Calculations with r2SCAN in VASP 6.6.1 supply the mean nearest-neighbour distance, maximum zone-centre phonon frequency without LO shift and minimum direct gap of 6 crystals of space group P3m1, and these values make up the table below.

```
crystal,mean nearest-neighbour distance (Å),"max. phonon at Γ, no LO shift (cm⁻¹)",minimum direct gap (eV)
ScGaIn2N4,2.0650,669.5,0.984
B4Sb2AsP,2.1017,747.9,0.804
GaSb3N4,2.0711,674.4,0.931
MgBeHg2Te4,2.6868,450.7,0.573
Cd3SnTeSe3,2.7259,177.5,0.993
Al6Sb3As2P,2.5124,431.0,0.840
```

The mean nearest-neighbour distance is largest for Cd3SnTeSe3, which reaches 2.7259 Å, and smallest for ScGaIn2N4, which has 2.0650 Å. A higher maximum zone-centre phonon frequency without LO shift is generally accompanied by a smaller mean nearest-neighbour distance in this table. One exception is B4Sb2AsP. Its maximum zone-centre phonon frequency without LO shift of 747.9 cm⁻¹ exceeds the 669.5 cm⁻¹ of ScGaIn2N4, while its mean nearest-neighbour distance, at 2.1017 Å, is larger than that of ScGaIn2N4, at 2.0650 Å.